# Calculated density and volume per atom of crystals of space group I4/mmm

For 8 crystals of space group I4/mmm, the table gives the density and volume per atom as calculated with PBE. The calculations were run in VASP. No calculation is involved in the mean atomic mass, which is obtained from the formula.

```
crystal	density (g/cm³)	mean atomic mass (u)	volume per atom (Å³)
InBiO	8.87	113.27	21.2
CsN2	3.19	53.64	27.9
Mg3Te2O	3.58	57.35	26.6
Li2TaO3	6.93	40.47	9.7
InRu2	10.96	105.65	16.0
Ti4Se	4.62	54.09	19.4
Ga2SeS3	4.56	52.43	19.1
RbBr3	3.39	81.30	39.8
```

The volume per atom ranges from 9.7 Å³ for Li2TaO3 to 39.8 Å³ for RbBr3. As a general tendency, the density and the volume per atom move in opposite directions: crystals whose density is higher usually have a smaller volume per atom.

One exception is InBiO compared with Ga2SeS3: its density is higher, 8.87 g/cm³ against 4.56 g/cm³, but its volume per atom of 21.2 Å³ is larger than the 19.1 Å³ of Ga2SeS3. Density depends on the mean atomic mass and the volume per atom, and for InBiO the first of these decides the outcome. Its atoms weigh 113.27 u on average, compared with 52.43 u for Ga2SeS3, which makes InBiO the denser crystal despite its larger volume per atom.